Calculated substitution energy and distance to the site's neighbours of chlorine-doped crystals

Each of the 13 chlorine-doped crystals in the table has its substitution energy and distance to the site's neighbours from a calculation with SevenNet-l3i5, run in SevenNet 0.13.0.

| crystal | crystal structure | defect | substitution energy (eV) | mean distance to neighbours (Å) |
|---|---|---|---|---|
| MgSn2PbO6 | R3 | Cl-doped, cell of 30 atoms | 2.22 | 2.67 |
| La2O3 | P-3m1 | Cl-doped, cell of 30 atoms | 3.55 | 2.76 |
| Si2N2O | Cmc2_1 | Cl-doped, cell of 30 atoms | 4.20 | 2.15 |
| GaN | zinc blende | Cl-doped, cell of 32 atoms | 2.16 | 2.36 |
| Al2O3 | R-3c | Cl-doped, cell of 40 atoms | 6.69 | 2.21 |
| Zr3CN2 | I4/mmm | Cl-doped, cell of 30 atoms | 2.24 | 2.53 |
| MgZnS2 | P-4m2 | Cl-doped, +1.5% biaxial strain in the (001) plane, cell of 32 atoms | 0.15 | 2.62 |
| Pb3SeS2 | I4/mmm | Cl-doped, cell of 30 atoms | −0.77 | 3.21 |
| Zr2CN | P4/mmm | Cl-doped, cell of 32 atoms | 0.62 | 2.53 |
| Hf2CN | P4/mmm | Cl-doped, cell of 32 atoms | 3.10 | 2.47 |
| Zn3CdTeS3 | P3m1 | Cl-doped, cell of 32 atoms | −0.94 | 2.77 |
| Zn2TeS | R3m | Cl-doped, cell of 28 atoms | −0.06 | 2.86 |
| CdO | rock salt | Cl-doped, cell of 32 atoms | 1.75 | 2.60 |

There is a tendency for the substitution energy to be lower in crystals whose distance to the site's neighbours is larger. Cl-doped La2O3 and Cl-doped Zr2CN go against the tendency. With 2.76 Å against 2.53 Å, the distance to the site's neighbours of Cl-doped La2O3 is larger, while its substitution energy, 3.55 eV, is higher than that of Cl-doped Zr2CN, 0.62 eV.